The table lists the band gap and maximum atomic spin moment of 17 crystals that contain fluorine, calculated with HSE06 in the unnamed code. The calculations rest on structures relaxed earlier with PBE. The mean atomic mass is independent of the calculations, being determined by the formula.

```json
[
  {"crystal": "MnAl2FeF10 (C2/m)", "band gap (eV)": 4.6, "max. spin moment of an atom (μB)": 4.19, "mean atomic mass (u)": 25.34},
  {"crystal": "FeF3 (R-3c)", "band gap (eV)": 4.0, "max. spin moment of an atom (μB)": 4.19, "mean atomic mass (u)": 28.21},
  {"crystal": "MnAlGaFeF10 (Cm)", "band gap (eV)": 3.8, "max. spin moment of an atom (μB)": 4.18, "mean atomic mass (u)": 28.39},
  {"crystal": "CaMnF4 (I4/mcm)", "band gap (eV)": 5.1, "max. spin moment of an atom (μB)": 4.25, "mean atomic mass (u)": 28.50},
  {"crystal": "CoF3 (R-3c)", "band gap (eV)": 0.0, "max. spin moment of an atom (μB)": 3.22, "mean atomic mass (u)": 28.98},
  {"crystal": "KNiF3 (cubic perovskite)", "band gap (eV)": 6.2, "max. spin moment of an atom (μB)": 1.76, "mean atomic mass (u)": 30.96},
  {"crystal": "MnF2 (rutile)", "band gap (eV)": 4.9, "max. spin moment of an atom (μB)": 4.28, "mean atomic mass (u)": 30.98},
  {"crystal": "FeF2 (rutile)", "band gap (eV)": 3.6, "max. spin moment of an atom (μB)": 3.45, "mean atomic mass (u)": 31.28},
  {"crystal": "MnGa2FeF10 (C2/m)", "band gap (eV)": 3.4, "max. spin moment of an atom (μB)": 4.16, "mean atomic mass (u)": 31.44},
  {"crystal": "NiF2 (rutile)", "band gap (eV)": 5.9, "max. spin moment of an atom (μB)": 1.77, "mean atomic mass (u)": 32.23},
  {"crystal": "ZrCoF6 (Fm-3m)", "band gap (eV)": 0.0, "max. spin moment of an atom (μB)": 2.70, "mean atomic mass (u)": 33.02},
  {"crystal": "ZnCuF4 (I4/mcm)", "band gap (eV)": 5.0, "max. spin moment of an atom (μB)": 0.82, "mean atomic mass (u)": 34.15},
  {"crystal": "CdCuF4 (I4/mcm)", "band gap (eV)": 5.0, "max. spin moment of an atom (μB)": 0.82, "mean atomic mass (u)": 41.99},
  {"crystal": "Rb4CrPtF12 (R-3m)", "band gap (eV)": 0.0, "max. spin moment of an atom (μB)": 1.73, "mean atomic mass (u)": 45.38},
  {"crystal": "Rb2ReF6 (P-3m1)", "band gap (eV)": 4.1, "max. spin moment of an atom (μB)": 1.54, "mean atomic mass (u)": 52.35},
  {"crystal": "Cs3CoF6 (Fm-3m)", "band gap (eV)": 0.0, "max. spin moment of an atom (μB)": 3.22, "mean atomic mass (u)": 57.17},
  {"crystal": "Cs2TlMoF6 (Fm-3m)", "band gap (eV)": 3.7, "max. spin moment of an atom (μB)": 1.76, "mean atomic mass (u)": 68.01}
]
```

Crystals with a higher mean atomic mass tend to have a smaller maximum atomic spin moment. One departure from this trend concerns MnF2 and MnAlGaFeF10. Although the mean atomic mass of MnF2 is higher (30.98 u versus 28.39 u), its maximum atomic spin moment is larger (4.28 μB versus 4.18 μB). Cs3CoF6 and KNiF3 also break the trend: the mean atomic mass of Cs3CoF6 is higher, at 57.17 u compared with 30.96 u, yet its maximum atomic spin moment is larger, at 3.22 μB compared with 1.76 μB. Averaged over the 5 crystals that contain manganese, the maximum atomic spin moment is 4.21 μB, against 2.25 μB for the rest. KNiF3 and MnF2 have nearly the same mean atomic mass, 30.96 u and 30.98 u, but clearly different values of maximum atomic spin moment, 1.76 μB and 4.28 μB.